## Results for crystals of space group R-3m that contain nitrogen: formation energy, volume per atom and density

This table gives the formation energy, volume per atom and density for 20 crystals of space group R-3m that contain nitrogen. The values come from calculations with PET-OMat-S+D3(BJ), done in UPET 0.3.1. Unlike the other columns, the mean atomic mass comes from the formula alone.

```
crystal     mean atomic mass (u)  formation energy (eV/atom)  volume per atom (Å³)  density (g/cm³)
MgPbN2                     64.88                        0.06                12.406              8.7
Hf3Si3N8                   52.27                       -1.21                10.720              8.1
AlGa4In3N8                 47.65                       -0.13                10.621              7.4
YInN2                      57.94                       -0.92                13.542              7.1
InAlN2                     42.45                       -0.50                10.425              6.8
ScInN2                     46.95                       -0.97                11.957              6.5
ZrGe5N8                    40.46                       -0.28                10.721              6.3
Sc3In2N5                   43.45                       -1.20                11.815              6.1
ZnSiN2                     30.37                       -0.53                 8.555              5.9
MgGeN2                     31.24                       -0.56                 9.415              5.5
Sc2AlInN4                  35.97                       -1.30                10.845              5.5
Si3Ge3N8                   29.59                       -0.70                 9.087              5.4
Sc2Al2InN5                 32.87                       -1.31                10.302              5.3
MgZrN2                     35.89                       -1.58                11.283              5.3
Zr3Si3N8                   33.57                       -1.13                10.872              5.1
Y2Sc3N5                    38.27                       -2.01                12.469              5.1
Sc3AlN4                    27.23                       -1.91                10.472              4.3
ScAlN2                     24.99                       -1.71                 9.729              4.3
Ti3Si3N8                   24.28                       -1.16                 9.593              4.2
MgSiN2                     20.10                       -1.15                 8.346              4.0
```

- At the top of the range in density stands MgPbN2, with 8.7 g/cm³. At the bottom stands MgSiN2, with 4.0 g/cm³.
- Crystals with a higher density mostly have a higher mean atomic mass as well. There are exceptions.
- The tendency fails for ZnSiN2 and Y2Sc3N5. Of the two, ZnSiN2 has the higher density, with 5.9 g/cm³ against 5.1 g/cm³. But the mean atomic mass of ZnSiN2 is lower: 30.37 u against 38.27 u.
- The atoms of Y2Sc3N5 occupy more space than those of ZnSiN2, at 12.469 Å³ against 8.555 Å³ per atom. This outweighs their greater mass. So Y2Sc3N5 is the less dense crystal.
- Consider Ti3Si3N8 4.2 g/cm³, Zr3Si3N8 5.1 g/cm³, Hf3Si3N8 8.1 g/cm³. Only one element changes, going down its group. The density grows each time.